## Crystals that contain silver: density and volume per atom

Values of density and volume per atom for 10 crystals that contain silver are given below. They were computed with VASP 6.6.1 using PBE. The mean atomic mass is not a calculated result. It follows from the chemical formula.

```
crystal	structure	density (g/cm³)	mean atomic mass (u)	volume per atom (Å³)
AgSn2SeI3	Cmmm	4.32	115.0	44.2
AgCl	I4mm	5.23	71.7	22.8
Rb3Ag	Cu3Au type	2.62	91.1	57.8
AgSn2SeI3	R3m	3.56	115.0	53.7
CdAgBr3	R3m	3.41	92.0	44.8
AgCl	rock salt	5.40	71.7	22.0
GaAgI3	R3m	4.80	111.7	38.6
AgPdCl3	cubic perovskite	4.27	64.1	24.9
SrAgI3	cubic perovskite	4.89	115.2	39.1
KAg4Sb3	P4/mmm	6.59	104.5	26.3
```

Density: maximum 6.59 g/cm³ for KAg4Sb3, minimum 2.62 g/cm³ for Rb3Ag. The data show a general tendency for volume per atom to fall as density rises.

One exception: density is 4.89 g/cm³ for SrAgI3 and 4.27 g/cm³ for AgPdCl3, while volume per atom is 39.1 Å³ for SrAgI3 and 24.9 Å³ for AgPdCl3, so the volume per atom of SrAgI3 is larger despite its higher density. Although SrAgI3 has the larger volume per atom, its mean atomic mass of 115.2 u, compared with 64.1 u for AgPdCl3, makes it the denser of the two. With density values of 4.32 g/cm³ and 4.27 g/cm³, AgSn2SeI3 (Cmmm) and AgPdCl3 are close in density. Their volume per atom differs clearly: 44.2 Å³ against 24.9 Å³.